Below are effective hole mass and ionisation energy for 10 single layers that contain sulfur. They come from calculations with r2SCAN, carried out in VASP 6.6.1.

```
crystal,hole mass (mₑ),ionisation energy (eV)
HfSn2S6,0.4,6.969
HfSn3S8,0.4,6.961
ZrHf3SeS7,0.3,6.505
Zr3Se2S4,0.3,6.497
HfTiS4,0.2,6.425
ZrS3,0.6,6.311
Hf3Se2S4,0.2,6.129
Hf2Se3S,0.2,6.085
Sb2AsPS8,0.3,5.843
ReMoS4,1.0,4.912
```

The highest ionisation energy in the table belongs to HfSn2S6 (6.969 eV), the lowest to ReMoS4 (4.912 eV). Ionisation energy and effective hole mass do not appear to be connected in any clear way here. Averaged over the 6 crystals that contain hafnium, the ionisation energy is 6.512 eV. For the rest it is 5.891 eV.